## Values of elastic constant C12 and band gap across crystals that contain titanium

For this entry we calculated the elastic constant C12 and band gap of 13 crystals that contain titanium, using GFN1-xTB as implemented in tblite.

```
crystal    structure  C12 (GPa)  band gap (eV)
Ti3SeS2        P-6m2         41            0.0
LiTi2Se4      spinel         39            0.0
TiS2           Fd-3m         22            0.3
TiSi5N8         R-3m        107            0.3
TiSi4C5         P3m1        129            0.6
TiSi3C4          R3m        130            0.7
TiSi4C5        I-4m2         72            0.7
TiSi3C4        P-4m2         75            0.8
TiGe3C4         P3m1        107            1.0
TiSi5N8          I-4        168            1.3
TiSi4GeN8        I-4        153            1.4
TiSi5N8        F-43m        134            1.5
TiSi4GeN8      F-43m        123            1.6
```

Of all the entries, TiSi5N8 (I-4) has the highest elastic constant C12, at 168 GPa, and TiS2 has the lowest, at 22 GPa. Where the elastic constant C12 is higher, the band gap is usually larger too. Take TiSi4C5 (P3m1) (elastic constant C12 129 GPa, band gap 0.6 eV) and TiSi3C4 (P-4m2) (elastic constant C12 75 GPa, band gap 0.8 eV). The first has the higher elastic constant C12, but its band gap is smaller, which goes against the trend. The mean elastic constant C12 is 121 GPa among the 9 crystals that contain silicon and 52 GPa among the rest.